**Substitution energy, distance to the site's neighbours and change in volume per atom of point defects in crystals that contain cadmium**

The substitution energy, distance to the site's neighbours and change in volume per atom below are computed values. We got them with PBEsol in VASP, for 12 point defects in crystals that contain cadmium.

\begin{tabular}{lrrrrr}
\hline
crystal & crystal structure & defect & substitution energy (eV) & mean distance to neighbours (Å) & change in volume (\%) \\
\hline
ZnCdTeSe & R3m & Cu-doped, cell of 28 atoms & 1.3 & 2.445 & -2.62 \\
Cd & hcp & Au-doped, cell of 36 atoms & -0.4 & 3.052 & -1.09 \\
CdHg3Te4 & P-43m & Li-doped, cell of 32 atoms & -0.4 & 2.705 & -1.41 \\
Mg2Cd3Te5 & R3m & Ga-doped, cell of 30 atoms & 1.0 & 2.762 & 0.02 \\
Na2Cd3S4 & P-43m & Sr-doped, cell of 36 atoms & -1.0 & 2.809 & 2.73 \\
Mg2Cd4TeSe5 & P3m1 & Al-doped, cell of 48 atoms & 1.8 & 2.533 & 0.05 \\
CdSnAs2 & R-3m & Ga-doped, cell of 28 atoms & 0.2 & 2.666 & -1.40 \\
CdS & zinc blende & N-doped, cell of 32 atoms & 3.6 & 2.165 & -2.92 \\
CdHg4Te5 & R3m & Sb-doped, cell of 30 atoms & 0.8 & 2.722 & -0.44 \\
MgCdSeS & R3m & P-doped, cell of 28 atoms & 2.7 & 2.528 & 0.40 \\
MgCd5Te3Se3 & P3m1 & As-doped, cell of 36 atoms & 1.4 & 2.571 & -1.43 \\
MgZnCdTe3 & P6\_3mc & As-doped, cell of 36 atoms & 1.6 & 2.533 & -1.52 \\
\hline
\end{tabular}

Now compare the substitution energy with the distance to the site's neighbours. A higher substitution energy mostly comes with a smaller distance to the site's neighbours. The trend isn't perfect. Compare Al-doped Mg2Cd4TeSe5 with Cu-doped ZnCdTeSe. Substitution energy: 1.8 eV and 1.3 eV. Distance to the site's neighbours: 2.533 Å and 2.445 Å. So Al-doped Mg2Cd4TeSe5 has the higher substitution energy, but its distance to the site's neighbours is larger. Here's another one. Ga-doped Mg2Cd3Te5 has the higher substitution energy, 1.0 eV against -0.4 eV for Li-doped CdHg3Te4. But its distance to the site's neighbours is larger: 2.762 Å against 2.705 Å. A note on the defects. They are neutral. The energies refer to exchange of atoms with the pure elements.